**Density of states near the Fermi level and net spin moment per atom for a set of crystals that contain cobalt**

The density of states near the Fermi level and net spin moment per atom given here for 17 crystals that contain cobalt were calculated, with r2SCAN as the method and VASP as the code. The crystal structures were relaxed beforehand with PBE, a different method from the one used for these values. Keep in mind that the mean atomic mass comes from the formula alone, not from the calculations.

```
crystal               DOS within 0.2 eV of the Fermi level (states/eV per atom)  mean atomic mass (u)  net moment per atom (μB)
Fe3Co2Ni (P-3m1)                                                          1.137                  57.3                      2.24
Cr2GaCo (Heusler)                                                         1.084                  58.2                      1.78
CoIrRu (Imm2)                                                             1.041                 117.4                      0.45
Co2Ir (CdI2 type)                                                         1.002                 103.4                      1.51
MgFeCo2 (Heusler)                                                         0.896                  49.5                      1.34
Ti2Nb2Co5Ni (P4/mmm)                                                      0.847                  63.5                      0.55
Co2NiIr (Pmm2)                                                            0.804                  92.2                      1.27
CoPd (P-3m1)                                                              0.768                  82.7                      1.13
Co2Cu (I4/mmm)                                                            0.749                  60.5                      1.18
Co7Pd3 (P3m1)                                                             0.670                  73.2                      1.41
InCoAu2Sb (P3m1)                                                          0.633                 137.9                      0.41
Ba2CoNiSe4 (P4mm)                                                         0.573                  88.5                      0.29
CoW7 (Im-3m)                                                              0.515                 168.2                      0.29
CoNi2Pt3Si3 (P3m1)                                                        0.411                  94.0                      0.23
Al3FeCo4 (P4/mmm)                                                         0.391                  46.6                      0.73
Al3Co (R-3m)                                                              0.376                  35.0                      0.22
Al2CoCu (P4/mmm)                                                          0.275                  44.1                      0.16
```

In most cases, the crystal with the higher density of states near the Fermi level also has the larger net spin moment per atom. Against the tendency, the net spin moment per atom of CoIrRu is smaller than that of Co7Pd3 (0.45 μB against 1.41 μB), even though CoIrRu has the higher density of states near the Fermi level (1.041 states/eV per atom against 0.670 states/eV per atom). If we take only the 3 crystals that contain iron, the mean net spin moment per atom is 1.44 μB, compared with 0.78 μB for the remaining ones. Calculations of this kind do not show whether all of these crystals can be made, and some of them exist only on paper.